## A comparison of lattice parameter a and density among crystals of space group P4/mmm that contain palladium

For 7 crystals of space group P4/mmm that contain palladium, the lattice parameter a and density were calculated with MEAM using LAMMPS, and the results are collected in the following table.

```
crystal,a (Å),density (g/cm³)
NiPd,2.6640,10.45
CoPd,2.6310,10.63
Co5Pd,2.5716,9.47
FePd,2.6617,9.87
Ni3Pd,2.5898,9.74
Ti3Pd5,3.2506,9.21
Cu3Pd,3.6437,10.25
```

The density and the lattice parameter a do not appear to be related in any consistent way for these crystals. The two ends of the range in lattice parameter a are marked by Cu3Pd, with 3.6437 Å, and by Co5Pd, with 2.5716 Å.